Below are 10 crystals that contain gallium. Their minimum direct gap and effective hole mass come from PBEsol calculations run in Quantum ESPRESSO. The mean atomic mass is read off the formula, so it does not depend on the calculations.

| crystal | minimum direct gap (eV) | mean atomic mass (u) | hole mass (mₑ) |
|---|---|---|---|
| Y2ScGaN4 (R3m) | 1.3 | 44 | 0.58 |
| Al3GaSb3As (Cm) | 0.4 | 74 | 0.12 |
| Ga4As3P (Pmm2) | 0.7 | 67 | 0.12 |
| Sr3Ga2O6 (I4/mmm) | 2.1 | 45 | 1.08 |
| GaIn3P4 (P-43m) | 0.8 | 67 | 0.14 |
| AlGa5As4P2 (R3) | 0.8 | 61 | 0.18 |
| Al2GaP3 (C222) | 1.5 | 36 | 0.30 |
| Ga5In2P7 (R3m) | 0.9 | 57 | 0.23 |
| Ga8As5P3 (P2) | 0.9 | 64 | 0.13 |
| Al2GaN3 (C222) | 3.2 | 28 | 0.61 |

Crystals with a larger minimum direct gap mostly have a lower mean atomic mass, though not in every case. Sr3Ga2O6 and Y2ScGaN4 go the other way. Although the minimum direct gap of Sr3Ga2O6 is larger (2.1 eV versus 1.3 eV), its mean atomic mass of 45 u is higher than the 44 u found for Y2ScGaN4. The 4 crystals that contain arsenic have a mean minimum direct gap of 0.7 eV, the others one of 1.6 eV.